This table gives calculated defect formation energy and outward shift of the neighbours for 9 zinc vacancies. The calculations used PBEsol and were run in VASP.

```
crystal     crystal structure                                       defect  defect formation energy (eV)  mean outward shift of neighbours (Å)
Zn4Te3Se                P-4m2  Zn vacancy (next to 4 Te), cell of 31 atoms                          2.18                                -0.217
ZnBeSe2                  P3m1                 Zn vacancy, cell of 35 atoms                          2.80                                -0.179
ZnCd2Te2Se               P3m1                 Zn vacancy, cell of 23 atoms                          2.19                                -0.174
Zn4Te3S                 P-43m                 Zn vacancy, cell of 31 atoms                          2.21                                -0.149
TiZn                CsCl type                 Zn vacancy, cell of 31 atoms                          1.93                                -0.130
ZnGa2S4                   I-4                 Zn vacancy, cell of 34 atoms                          4.05                                -0.118
ZnS                    P6_3mc   Zn vacancy (site 3 of 3), cell of 35 atoms                          4.07                                -0.083
Mg4ZnO5                  R-3m                 Zn vacancy, cell of 39 atoms                          5.46                                 0.076
InGaZnO4                  R3m                 Zn vacancy, cell of 27 atoms                          6.06                                 0.157
```

Of the crystals listed, the Zn vacancy in InGaZnO4 has the largest outward shift of the neighbours, at 0.157 Å, and the Zn vacancy in Zn4Te3Se has the smallest, at -0.217 Å. Crystals with a larger outward shift of the neighbours generally have a higher defect formation energy as well.

Compared with the Zn vacancy in ZnBeSe2, the Zn vacancy in TiZn has a larger outward shift of the neighbours (-0.130 Å versus -0.179 Å) but a lower defect formation energy (1.93 eV versus 2.80 eV), contrary to the general pattern. The 3 crystals that contain selenium have a mean outward shift of the neighbours of -0.190 Å, compared with -0.041 Å for the rest.